# Density of states near the Fermi level and work function of films with (010) faces

We calculated the density of states near the Fermi level and work function of 9 films with (010) faces with PW91, using Quantum ESPRESSO. The results are shown in the table below. These calculations did not relax the structures themselves. The structures had already been relaxed with PBE.

```
crystal	crystal structure	film	DOS within 0.2 eV of the Fermi level (states/eV per atom)	work function (eV)
HfTi3N4(010)	C2/m	7.7 Å	0.57	3.22
Al3Ag(010)	C2/m	4.4 Å	0.35	4.30
TaWN2(010)	Pmc2_1	17.5 Å	0.42	4.40
TaWMo2(010)	Cmm2	11.4 Å	0.74	4.65
Ni2SiGe(010)	P2_1/m	6.8 Å	0.45	4.65
TaNbW2(010)	–	9 Å, Nb at the surface	0.79	4.66
TaW(010)	–	9 Å, Ta at the surface	0.81	4.79
NiSi(010)	Pnma	10.2 Å	0.36	4.83
PtIrSi2(010)	P2_1/m	5.4 Å	0.44	4.86
```

The work function spans a range from 3.22 eV for HfTi3N4(010) up to 4.86 eV for PtIrSi2(010). These are the smallest and largest values in the table. If we compare the work function with the density of states near the Fermi level, no clear pattern appears. Knowing one of them here does not tell us much about the other. TaW(010) and NiSi(010) have nearly the same work function, 4.79 eV and 4.83 eV, but their density of states near the Fermi level differs clearly: 0.81 states/eV per atom against 0.36 states/eV per atom.